The table below lists surface energy and mean nearest-neighbour distance for 13 films with (100) faces. All values are calculated, using PET-OMAD-S in UPET 0.3.1.

```
crystal          crystal structure    film  surface energy (J/m²)  mean nearest-neighbour distance (Å)
CaSO4(100)                    Cmcm  10.5 Å                  0.279                                1.630
HfNbO4(100)                  I-4m2   4.0 Å                  0.844                                1.936
Si2GeSnC2(100)               I-4m2   5.3 Å                  1.492                                2.003
Al3As2N(100)                 I-4m2   9.4 Å                  0.652                                2.159
VNi2(100)                     Immm   3.8 Å                  2.864                                2.326
Na3PSe4(100)               P-42_1c   7.4 Å                  0.264                                2.484
CaPd2Si2(100)               I4/mmm   8.3 Å                  1.189                                2.512
Ga(100)                       Cmce   9.1 Å                  0.585                                2.520
GePbSeS(100)                Pmn2_1   8.1 Å                  0.292                                2.580
TaNbSe8(100)                  P422  12.0 Å                  0.091                                2.583
TiNbGe2(100)                  Cmmm   7.2 Å                  1.837                                2.603
Li2Bi2Se3S(100)               Imm2  11.2 Å                  0.180                                2.653
Li2CdAg(100)                 F-43m   4.6 Å                  0.723                                2.767
```

Surface energy and mean nearest-neighbour distance don't seem related here. Neither one tells you much about the other. The mean surface energy is 0.207 J/m² for the 4 crystals that contain selenium. For all others it is 1.163 J/m².